For 9 crystals that contain nickel, the volume per atom and maximum atomic spin moment come from calculations with PBE in VASP 6.6.1. The table collects them. The mean atomic mass comes from the formula, not from the calculations.

| crystal | structure | volume per atom (Å³) | max. spin moment of an atom (μB) | mean atomic mass (u) |
|---|---|---|---|---|
| FeNi2 | P-6m2 | 11.15 | 2.50 | 57.7 |
| CoNiPBr | P3m1 | 17.93 | 1.85 | 57.1 |
| BaNiF4 | Cmc2_1 | 15.18 | 1.70 | 45.3 |
| LaZnNi12 | Fm-3c | 12.81 | 0.40 | 64.9 |
| NiIr2 | CdI2 type | 13.47 | 0.17 | 147.7 |
| Ta4NiP | P4/mcc | 15.66 | 0.00 | 135.6 |
| La4Ga12Ni | Im-3m | 20.81 | 0.00 | 85.4 |
| Co2NiAs2P | Cmc2_1 | 13.29 | 0.00 | 59.6 |
| NiSiSb | Pbca | 17.20 | 0.00 | 69.5 |

The mean atomic mass and the maximum atomic spin moment tend to move in opposite directions. A higher mean atomic mass usually comes with a smaller maximum atomic spin moment. NiIr2 and Co2NiAs2P break the tendency. With 147.7 u, NiIr2 has a higher mean atomic mass than Co2NiAs2P, which has 59.6 u. Yet the maximum atomic spin moment of NiIr2, 0.17 μB, is larger than that of Co2NiAs2P, 0.00 μB.